I computed effective hole mass, density and volume per atom for 8 crystals that contain carbon with PBEsol, using the unnamed plane-wave code. The results are in the table. The mean atomic mass is not computed. I derived it from the formula.

```
crystal     structure  mean atomic mass (u)  hole mass (mₑ)  density (g/cm³)  volume per atom (Å³)
MgBeC4           Cmmm                  13.6             1.5            2.042                 11.02
Li2SeC2SN2         Pm                  22.1             1.3            1.692                 21.71
Ti3CO8            R3m                  23.6             1.7            1.994                 19.68
TiSiC2           P3m1                  25.0             1.4            3.586                 11.57
TiSiC2           Ima2                  25.0             1.6            3.578                 11.60
ScInC3N6          R3c                  25.4             1.2            3.064                 13.79
SnC2O6           C222                  26.5             2.3            3.670                 12.00
Ge4PbC5           R3m                  55.8             0.4            7.098                 13.05
```

Of all entries, SnC2O6 has the largest effective hole mass (2.3 mₑ) and Ge4PbC5 the smallest (0.4 mₑ). Sorting by effective hole mass gives no clear order in the mean atomic mass.